# Calculated minimum direct gap and effective hole mass of crystals that contain selenium

The table lists the minimum direct gap and effective hole mass of 15 crystals that contain selenium, calculated with GLLB-SC in GPAW. All crystal structures were relaxed beforehand with PBE. The column of mean atomic masses follows from the formulas and requires no calculation of the crystals.

```
crystal       structure  minimum direct gap (eV)  hole mass (mₑ)  mean atomic mass (u)
Cd2PbSe2S         P-3m1                      1.5            0.55                   104
Zn2Cd4Te3Se3         Cm                      1.1            0.23                   100
Mg3Hg3Se5S           Cm                      1.1            0.26                    92
ZnCd5Se6             R3                      1.4            0.28                    92
Zn3Te2Se         P6_3mc                      1.1            0.24                    88
Zn5Te3Se2            Cm                      1.5            0.22                    87
In2SeS           Pmn2_1                      2.4            0.78                    85
BaPSe3           P2_1/c                      3.7            1.25                    81
Cd4SeS3            P3m1                      1.7            0.42                    78
Zn8Te3Se3S2          Pm                      1.1            0.30                    75
Zn2Cd2SeS3         P3m1                      2.1            0.41                    66
Zn5CdSe3S3         P3m1                      2.1            0.39                    64
MgGeSe2            P3m1                      0.9            0.13                    64
MgZnSeS            Pmm2                      3.6            0.51                    50
MgZn2SeS2         I-4m2                      3.4            0.49                    50
```

Among the listed crystals, the minimum direct gap is largest for BaPSe3 (3.7 eV) and smallest for MgGeSe2 (0.9 eV). With some exceptions, the crystals with a larger effective hole mass are also those with a larger minimum direct gap. Compared with Zn5Te3Se2, Zn8Te3Se3S2 has a larger effective hole mass (0.30 mₑ against 0.22 mₑ) and nevertheless a smaller minimum direct gap (1.1 eV against 1.5 eV). The same deviation occurs for Cd2PbSe2S relative to Zn2Cd2SeS3. The larger effective hole mass belongs to Cd2PbSe2S (0.55 mₑ vs. 0.41 mₑ), but its minimum direct gap is smaller (1.5 eV vs. 2.1 eV).